The table lists 7 crystals of three elements with their mean nearest-neighbour distance, Fermi velocity and density of states near the Fermi level. I calculated all values with rVV10 in Quantum ESPRESSO.

```
crystal            mean nearest-neighbour distance (Å)  mean Fermi velocity (×10⁵ m/s)  DOS within 0.2 eV of the Fermi level (states/eV per atom)
CuAg2Sn (Heusler)                                2.874                           11.27                                                        0.2
Li2CdGe (Heusler)                                2.799                            8.59                                                        0.3
Li2CdSi (Heusler)                                2.764                            7.96                                                        0.4
NaInO (P4/mmm)                                   2.314                            5.48                                                        0.2
VWN2 (P-6m2)                                     2.144                            4.10                                                        0.5
BSbN2 (P-6m2)                                    1.956                            3.60                                                        0.4
NbVN2 (P3m1)                                     1.919                            2.56                                                        0.6
```

For Fermi velocity, the range runs from 2.56 ×10⁵ m/s for NbVN2 up to 11.27 ×10⁵ m/s for CuAg2Sn. Every crystal holds the same place whether I sort by mean nearest-neighbour distance or by Fermi velocity. The crystals that contain nitrogen, 3 in number, average 3.42 ×10⁵ m/s in Fermi velocity, while the rest average 8.32 ×10⁵ m/s.